# Band gaps of crystals that contain fluorine

Below are band gaps of 7 crystals that contain fluorine. None of the values is measured. They were computed in VASP 6.6.1 with G0W0@PBE. The geometries are PBE-relaxed. The formula determines the mean atomic mass. No calculation was involved.

```
crystal     structure  band gap (eV)  mean atomic mass (u)
BaMgF4         P4/mmm           8.14                    40
KF          rock salt           9.51                    29
BaCdF4         P4/mmm           6.44                    54
CaMgF4         P4/mmm           9.70                    23
Ag2PtF6         P-3m1           3.88                    58
Ba2Hf2N3F3      P-4m2           3.42                    73
SrMgF4         P4/mmm           9.09                    31
```

The band gap spans from 3.42 eV for Ba2Hf2N3F3 to 9.70 eV for CaMgF4. The two orders are mirror images. The first crystal by mean atomic mass is the last by band gap, and so on through the table.